Each row is one of 9 crystals that contain antimony. The columns give the c-axis lattice thermal conductivity at 300 K and shear modulus. These are calculated values (PBEsol, VASP 6.6.1).

```
crystal,c-axis lattice thermal conductivity at 300 K (W/(m K)),shear modulus (GPa)
AlB2Sb3 (I-4m2),26.4,51.31
Al6SbAs3P2 (P3m1),11.9,37.48
Al2InSbP2 (I-4m2),16.0,34.78
Ga3InSb2As2 (P3m1),13.5,30.57
GaAlSb2 (P-4m2),31.1,29.97
In6SbAs3P2 (P3m1),6.7,25.13
AlGaIn2Sb4 (R3m),9.3,23.68
AlIn2Sb3 (I-4m2),6.7,23.17
Ca3Sb2 (P-3m1),2.1,16.59
```

AlB2Sb3 has the highest shear modulus in the table, with 51.31 GPa. Ca3Sb2 has the lowest shear modulus, with 16.59 GPa. As a rule, a higher c-axis lattice thermal conductivity at 300 K comes with a higher shear modulus. There may be exceptions.

The trend is not strict. For GaAlSb2 the c-axis lattice thermal conductivity at 300 K is 31.1 W/(m K), for Al6SbAs3P2 it is 11.9 W/(m K). So GaAlSb2 has the higher c-axis lattice thermal conductivity at 300 K. But the shear modulus of GaAlSb2 (29.97 GPa) is lower than that of Al6SbAs3P2 (37.48 GPa). Of the crystals listed, 6 contain aluminium. Their shear modulus averages 33.40 GPa, against 24.10 GPa for the others.